Below you'll find gap between filled and empty levels and maximum atomic spin moment for 10 point defects in crystals that contain oxygen. These are calculated values (r2SCAN, run in VASP). For the geometries, I used structures that had already been relaxed with PBEsol, a different method.

<table>
<tr><th>crystal</th><th>crystal structure</th><th>defect</th><th>gap between filled and empty levels (eV)</th><th>max. spin moment of an atom (μB)</th></tr>
<tr><td>GaPO4</td><td>I-4</td><td>P interstitial, cell of 31 atoms</td><td>1.549</td><td>0.27</td></tr>
<tr><td>Li5SbO5</td><td>C2/m</td><td>Li vacancy (site 1 of 3), cell of 43 atoms</td><td>0.000</td><td>0.10</td></tr>
<tr><td>ZrHfO4</td><td>P-4m2</td><td>Zr vacancy, cell of 23 atoms</td><td>0.886</td><td>0.65</td></tr>
<tr><td>MgAl2O4</td><td>R3m</td><td>Si-doped, cell of 28 atoms</td><td>1.014</td><td>0.31</td></tr>
<tr><td>La3NbO7</td><td>Pnma</td><td>Eu-doped, cell of 44 atoms</td><td>0.909</td><td>5.91</td></tr>
<tr><td>MgSc2O4</td><td>spinel</td><td>Mg vacancy, cell of 27 atoms</td><td>0.301</td><td>0.38</td></tr>
<tr><td>BaTiO3</td><td>R3m</td><td>Rh-doped, cell of 35 atoms</td><td>0.000</td><td>0.54</td></tr>
<tr><td>LaLuO3</td><td>P-3m1</td><td>Lu vacancy, cell of 29 atoms</td><td>0.000</td><td>0.29</td></tr>
<tr><td>Li2TaSbO6</td><td>R3</td><td>Sb vacancy, cell of 39 atoms</td><td>0.000</td><td>0.86</td></tr>
<tr><td>MgZnCd2O4</td><td>Pm</td><td>Cd vacancy (site 2 of 2), cell of 31 atoms</td><td>0.000</td><td>0.29</td></tr>
</table>

Comparing the gap between filled and empty levels with the maximum atomic spin moment across the table, there is no clear pattern.